**Table of electron affinity, surface energy and band gap for films that contain carbon**

Listed here are 19 films that contain carbon with their electron affinity, surface energy and band gap. The values were calculated with PBE, using GPAW.

\begin{tabular}{lrrrrr}
\hline
crystal & crystal structure & film & electron affinity (eV) & surface energy (J/m²) & band gap (eV) \\
\hline
SrCO3(110) & Pnma & 11.2 Å & 2.1 & 0.52 & 3.45 \\
BaCd2TeC(11-20) & P3m1 & 6.6 Å & 3.4 & 0.34 & 0.74 \\
Si4GeC3(010) & Cm & 6.4 Å & 4.2 & 0.93 & 0.64 \\
NaC(110) & I4\_1/acd & 9.6 Å & 1.5 & 0.42 & 3.35 \\
Si5Ge2C(100) & I-4 & 10.5 Å & 4.4 & 1.32 & 0.44 \\
SrC2(110) & I4/mmm & 8.7 Å & 2.8 & 0.34 & 1.79 \\
Si5C(11-20) & P3m1 & 3.6 Å & 4.4 & 0.68 & 0.64 \\
Ge3C(11-20) & P6\_3mc & 3.7 Å & 3.9 & 0.32 & 0.25 \\
HfSiC2(11-20) & P6\_3mc & 6.6 Å & 2.7 & 1.30 & 0.93 \\
ZrCdSeC(11-20) & P3m1 & 8.0 Å & 3.7 & -0.17 & 0.86 \\
Al2CS(11-20) & P3m1 & 3.5 Å & 3.5 & 0.90 & 1.81 \\
SnGeSiC(11-20) & P3m1 & 3.7 Å & 4.0 & 0.69 & 0.75 \\
TiSiC2(10-10) & P6\_3mc & 13.8 Å & 3.0 & 1.70 & 0.32 \\
SiCO4(110) & C222\_1 & 4.5 Å & 2.2 & 0.42 & 6.39 \\
Ge2Sn2C(010) & Cm & 3.9 Å & 3.9 & 0.38 & 0.57 \\
Si3C(11-20) & P3m1 & 6.8 Å & 4.5 & 0.63 & 0.19 \\
Cs2PdC2(11-20) & P-3m1 & 8.6 Å & 1.6 & 0.27 & 0.78 \\
ZrSiC2(11-20) & P6\_3mc & 8.3 Å & 2.7 & 1.07 & 0.97 \\
VGaC2(10-10) & P6\_3mc & 14.3 Å & 3.7 & 1.62 & 0.25 \\
\hline
\end{tabular}

The electron affinity ranges from 1.5 eV for NaC(110) to 4.5 eV for Si3C(11-20). Crystals with a larger electron affinity tend to have a smaller band gap, although the relation is not strict. One exception is SnGeSiC(11-20): its electron affinity of 4.0 eV is larger than the 3.0 eV of TiSiC2(10-10), but its band gap, 0.75 eV, is larger than that of TiSiC2(10-10), 0.32 eV. Splitting the table gives a mean electron affinity of 4.1 eV for the 5 crystals that contain germanium and of 3.0 eV for all others.